The following table gives density of states near the Fermi level and mean nearest-neighbour distance for 12 films that contain ruthenium. The values were obtained with PBEsol, as implemented in Quantum ESPRESSO 7.5.

| crystal | crystal structure | film | DOS within 0.2 eV of the Fermi level (states/eV per atom) | mean nearest-neighbour distance (Å) |
|---|---|---|---|---|
| Al6CuRu2(100) | C2/m | 12.5 Å | 0.371 | 2.56 |
| Nb2RuWN3(100) | Imm2 | 10.5 Å | 0.493 | 2.07 |
| TaNbRu2(100) | P2/m | 13.5 Å | 0.588 | 2.63 |
| Al5Ni2IrRu2(110) | P4mm | 8.4 Å | 0.616 | 2.49 |
| TiRuO4(100) | Cmmm | 6.4 Å | 0.687 | 1.87 |
| Ru2W4Mo3(001) | – | 14 Å, Ru at the surface | 0.744 | 2.63 |
| TaAlRu2(110) | Heusler | 4.3 Å | 0.783 | 2.52 |
| HfTiCuRu(110) | P4mm | 6.6 Å | 0.886 | 2.59 |
| PdRu2(0001) | – | 13 Å, Pd at the surface | 1.039 | 2.62 |
| Co2Rh2Ru(110) | I4/mmm | 5.6 Å | 1.492 | 2.46 |
| CoNiRu(010) | Imm2 | 8.8 Å | 1.635 | 2.43 |
| NiPtRu2(010) | Cm | 6.6 Å | 1.676 | 2.51 |

A plot of the density of states near the Fermi level against the mean nearest-neighbour distance would show no clear trend for this set. NiPtRu2(010) shows the highest density of states near the Fermi level in the table, 1.676 states/eV per atom, while Al6CuRu2(100) shows the lowest, 0.371 states/eV per atom.